Table of maximum atomic spin moments for crystals that contain bromine

GPAW 26.7.0 calculations with PBE supplied the maximum atomic spin moments of the 8 crystals that contain bromine tabulated below. Structural relaxation preceded these calculations and was done with PBEsol. The mean atomic mass is not a calculated result. It follows from the chemical formula.

| crystal | structure | max. spin moment of an atom (μB) | mean atomic mass (u) |
|---|---|---|---|
| FeBiBr | Pmn2_1 | 2.230 | 115 |
| InNiBr3 | Pnma | 1.369 | 83 |
| CrInBr3 | P2_1/c | 3.404 | 81 |
| Ba2Fe4P3Br3 | Amm2 | 2.389 | 69 |
| VAsBr | Cmmm | 1.683 | 69 |
| K2OsBr2Cl4 | Imm2 | 1.313 | 63 |
| LiVBr4 | I4_1md | 1.854 | 63 |
| LiCrPBr | P3m1 | 2.760 | 42 |

In this set the maximum atomic spin moment is largest for CrInBr3 (3.404 μB) and smallest for K2OsBr2Cl4 (1.313 μB). No clear relation between mean atomic mass and maximum atomic spin moment appears in this table.